# Calculated gap between filled and empty levels, maximum atomic spin moment, change in volume per atom and distance to the site's neighbours of point defects in crystals that contain selenium

Using VASP and PBEsol, we obtained the gap between filled and empty levels, maximum atomic spin moment, change in volume per atom and distance to the site's neighbours of 14 point defects in crystals that contain selenium, listed in the table that follows.

| crystal | crystal structure | defect | gap between filled and empty levels (eV) | max. spin moment of an atom (μB) | change in volume (%) | mean distance to neighbours (Å) |
|---|---|---|---|---|---|---|
| Mg3Te2Se | I-4m2 | 6.67% Mn | 1.8 | 4.203 | −0.712 | 2.609 |
| KFeSe2 | C2/c | Cd-doped, cell of 32 atoms | 0.0 | 2.871 | 2.575 | 2.599 |
| CaCu2SnSe4 | I-4 | Co-doped, cell of 32 atoms | 0.0 | 1.729 | 0.018 | 2.333 |
| Be2GaCuSe4 | I-42m | Co-doped, cell of 32 atoms | 0.0 | 1.670 | −0.211 | 2.331 |
| VTl3Se4 | I-43m | I-doped, cell of 32 atoms | 0.0 | 0.869 | 1.843 | 2.575 |
| MgSe2 | Pa-3 | Br-doped, cell of 24 atoms | 0.4 | 0.399 | 0.869 | 2.752 |
| PdSeO4 | C2/c | 25% Ag | 0.1 | 0.375 | −0.670 | 2.144 |
| SrLi4Se2I2 | P4/mmm | Te-doped, cell of 36 atoms | 0.1 | 0.305 | −0.178 | 3.277 |
| In2CdSe4 | P-42m | P-doped, cell of 28 atoms | 0.3 | 0.293 | −0.223 | 2.521 |
| BeCd2HgSe4 | Pmm2 | Bi-doped, cell of 32 atoms | 0.0 | 0.263 | 1.657 | 2.694 |
| MgCdSeS | R3m | P-doped, cell of 28 atoms | 0.1 | 0.246 | 0.403 | 2.528 |
| Na3AsSe3 | R3c | Ge-doped, cell of 28 atoms | 0.2 | 0.204 | 0.439 | 2.401 |
| GaAgSe2 | I-42d | 6.25% Sb | 0.0 | 0.180 | 1.225 | 2.636 |
| SnSe2O6 | Pa-3 | Al-doped, cell of 36 atoms | 0.0 | 0.079 | −3.867 | 1.895 |

At the top end of the maximum atomic spin moment values sits Mg3Te2Se with 6.67% Mn with 4.203 μB. At the bottom end is Al-doped SnSe2O6 with 0.079 μB. In this table, the distance to the site's neighbours shows no clear dependence on the maximum atomic spin moment.